**Computed Debye temperature, band gap, formation energy and shear modulus for a set of crystals of three elements**

Listed below are 7 crystals of three elements, each with its Debye temperature, band gap, formation energy and shear modulus as calculated with PBEsol in GPAW.

```
crystal,structure,elastic Debye temperature (K),band gap (eV),formation energy (eV/atom),shear modulus (GPa)
RbNaS3,Cmc2_1,216.0,1.2,-0.762,9.63
Nb2RuMo,P4/mmm,415.9,0.0,-0.224,98.42
ZrHgS3,R-3c,255.9,0.6,-0.936,26.73
CsSrI3,cubic perovskite,116.0,3.6,-1.820,6.54
Ca3AsCl3,Pm-3m,350.5,1.7,-2.055,27.16
Sc3PbB,Pm-3m,420.0,0.0,-0.566,71.13
CsBiS2,R-3m,213.8,1.2,-0.817,22.69
```

A higher Debye temperature is, for the most part, accompanied by a higher shear modulus. An exception appears with RbNaS3 and CsBiS2. Although RbNaS3 has the higher Debye temperature (216.0 K against 213.8 K), its shear modulus of 9.63 GPa is lower than the 22.69 GPa of CsBiS2.